## Films that contain germanium compared by ionisation energy and band gap

The table lists the ionisation energy and band gap of 14 films that contain germanium. All values were calculated with PBE in VASP. All calculations start from structures that had been relaxed with PBEsol.

| crystal | crystal structure | film | ionisation energy (eV) | band gap (eV) |
|---|---|---|---|---|
| ZrGeTe4(110) | Cmc2_1 | 11.5 Å | 4.70 | 0.501 |
| GePb4Te4Se(11-20) | R3m | 6.6 Å | 4.55 | 0.503 |
| Sc2GeS4(100) | I-4m2 | 7.8 Å | 4.64 | 0.648 |
| Sc2GeTe4(100) | I-4m2 | 5.8 Å | 4.89 | 0.691 |
| SiGe3(10-10) | P6_3mc | 10.3 Å, H-capped | 4.43 | 0.785 |
| GeSn4Te2S3(010) | R3m | 8.3 Å | 4.55 | 0.807 |
| Si2Ge3Sn(100) | I-4m2 | 8.1 Å, H-capped | 4.37 | 0.854 |
| CdGeP2(110) | I-42d | 8.1 Å | 5.31 | 0.871 |
| Ge3Sn(10-10) | P-3m1 | 3.6 Å, H-capped | 4.72 | 1.119 |
| SiGe(11-20) | P3m1 | 3.9 Å, H-capped | 4.99 | 2.138 |
| MgGeN2(010) | Pna2_1 | 13.3 Å | 5.46 | 2.240 |
| SiGeN2O(001) | P2_1 | 9.6 Å | 6.46 | 2.701 |
| SiGeO4(110) | I4_1md | 8.6 Å | 8.43 | 3.046 |
| GeO2(101) | rutile | 4.8 Å | 8.94 | 3.490 |

The largest band gap here is 3.490 eV, for GeO2(101). The smallest is 0.501 eV, for ZrGeTe4(110). The ionisation energy and the band gap tend to rise together. Some crystals do not follow this. ZrGeTe4(110) and Si2Ge3Sn(100) do not fit the tendency. The ionisation energy is 4.70 eV for ZrGeTe4(110) and 4.37 eV for Si2Ge3Sn(100). The band gap is 0.501 eV for ZrGeTe4(110) and 0.854 eV for Si2Ge3Sn(100), so the band gap of ZrGeTe4(110) is smaller.